# Calculated mean nearest-neighbour distance, maximum zone-centre phonon frequency without LO shift and density of crystals of 5 elements

Calculated values of mean nearest-neighbour distance, maximum zone-centre phonon frequency without LO shift and density for 10 crystals of 5 elements follow. Method: SevenNet-l3i5. Program: SevenNet.

```
crystal,structure,mean nearest-neighbour distance (Å),"max. phonon at Γ, no LO shift (cm⁻¹)",density (g/cm³)
RbZn2BO3F2,R32,1.798,1227.8,3.22
BaCNClO,P2_1/m,1.930,2235.8,3.52
SrZrTiPbO6,F-43m,2.168,811.5,6.50
ZrHfNb2WN5,Imm2,2.196,530.9,10.42
KCaZrNbO6,F-43m,2.199,864.5,4.29
BaZrSnPbO6,Pmm2,2.217,725.0,7.25
KHf2AlS5O,Amm2,2.305,604.1,4.34
ScAlGaInS6,R3,2.457,346.1,3.72
YSc3AlInP6,Pmm2,2.643,327.5,3.91
TaNb3Ge4Sn2Sb2,I4mm,2.759,283.9,8.93
```

- Crystals with a higher maximum zone-centre phonon frequency without LO shift mostly have a smaller mean nearest-neighbour distance.
- The tendency fails for BaZrSnPbO6 compared with ZrHfNb2WN5: maximum zone-centre phonon frequency without LO shift 725.0 cm⁻¹ against 530.9 cm⁻¹, yet mean nearest-neighbour distance 2.217 Å against 2.196 Å, so its mean nearest-neighbour distance is larger despite its higher maximum zone-centre phonon frequency without LO shift.
- The highest maximum zone-centre phonon frequency without LO shift belongs to BaCNClO (2235.8 cm⁻¹), the lowest maximum zone-centre phonon frequency without LO shift to TaNb3Ge4Sn2Sb2 (283.9 cm⁻¹).